# Computed density, lattice parameter a and band gap for crystals of space group P3 that contain oxygen

The density, lattice parameter a and band gap of 6 crystals of space group P3 that contain oxygen were computed with LDA in VASP. The table collects the results.

\begin{tabular}{lrrr}
\hline
crystal & density (g/cm³) & a (Å) & band gap (eV) \\
\hline
Cs4WSO6 & 4.9 & 6.4776 & 2.223 \\
Rb4WSeO6 & 4.5 & 6.3194 & 2.314 \\
Cs3RbWSeO6 & 5.0 & 6.4781 & 2.163 \\
Cs2Rb2WSeO6 & 4.9 & 6.4043 & 2.113 \\
Cs4WSeO6 & 5.0 & 6.5660 & 2.226 \\
Cs4WTeO6 & 5.2 & 6.6442 & 2.133 \\
\hline
\end{tabular}

There is a tendency for the density to increase with the lattice parameter a. The density ranges from 4.5 g/cm³ for Rb4WSeO6 to 5.2 g/cm³ for Cs4WTeO6.

Calculated with LDA, band gaps are usually smaller than in measurements.